The table lists the change in volume per atom, density of states near the Fermi level and distance to the site's neighbours of 13 point defects in crystals that contain hafnium. All values were calculated with LAK in VASP 6.6.1.

```
crystal     crystal structure                                         defect  change in volume (%)  DOS within 0.4 eV of the Fermi level (states/eV per atom)  mean distance to neighbours (Å)
Hf2TiC3                  Immm                                        16.7% N                -1.111                                                      0.148                            2.287
Zr2Hf3C5                 R-3m                                          20% N                -1.389                                                      0.139                            2.368
Zr2Hf5N7                 Immm                                        7.14% O                 0.245                                                      0.297                            2.385
HfTiC2                   C2/m                                         25% Nb                 1.129                                                      0.157                            2.267
HfTaPd2Si4                 Pm  25% Pt, −1% biaxial strain in the (100) plane                 0.056                                                      0.342                            2.617
HfTi5N6                  P2/m                                          10% W                 0.233                                                      0.395                            2.186
Hf2Ta3C5               I4/mmm                                          20% O                 0.582                                                      0.380                            2.321
Hf2TiN3                  Immm                                         25% Ta                -1.320                                                      0.366                            2.240
Zr2HfTiN4                 R3m                                       12.5% Ta                -0.860                                                      0.345                            2.228
Hf2Ti3N5                 C2/m                                         25% Zr                 0.495                                                      0.381                            2.251
Zr2Hf3N5                 R-3m                                          20% O                 0.521                                                      0.336                            2.345
HfC                    I4/mmm   25% P, +1% biaxial strain in the (001) plane                 4.227                                                      0.167                            2.404
Hf2Ag                  I4/mmm                                         25% Sc                 1.117                                                      0.583                            3.135
```

A crystal's distance to the site's neighbours gives no clear hint of its density of states near the Fermi level in this set. No crystal in the table exceeds the density of states near the Fermi level of Hf2Ag with 25% Sc, which is 0.583 states/eV per atom. None falls below that of Zr2Hf3C5 with 20% N, which is 0.139 states/eV per atom. Hf2TiC3 with 16.7% N and Hf2Ta3C5 with 20% O have nearly the same distance to the site's neighbours, 2.287 Å and 2.321 Å. Their densities of states near the Fermi level differ clearly, 0.148 states/eV per atom against 0.380 states/eV per atom.